### Table of basal-plane product of resistivity and mean free path and density for crystals that contain copper

We look at 6 crystals that contain copper in this table. The basal-plane product of resistivity and mean free path and density were calculated with PBEsol, using GPAW.

| crystal | basal-plane product of resistivity and mean free path (×10⁻¹⁶ Ω m²) | density (g/cm³) |
|---|---|---|
| Al2Cu (P-3m1) | 8.997 | 4.51 |
| NbAlCuAg (P4mm) | 12.027 | 8.07 |
| InCu2 (P6/mmm) | 10.810 | 9.15 |
| NiCuRu2 (P3m1) | 6.380 | 10.87 |
| Cu2AgPt (P4mm) | 8.320 | 13.09 |
| CuPt3 (I4/mmm) | 6.718 | 18.89 |

The density spans a range from 4.51 g/cm³ for Al2Cu to 18.89 g/cm³ for CuPt3. Crystals with a larger basal-plane product of resistivity and mean free path tend to have a lower density. Take NbAlCuAg and Al2Cu. The basal-plane product of resistivity and mean free path of NbAlCuAg is larger, 12.027 ×10⁻¹⁶ Ω m² against 8.997 ×10⁻¹⁶ Ω m². But its density is higher, 8.07 g/cm³ against 4.51 g/cm³.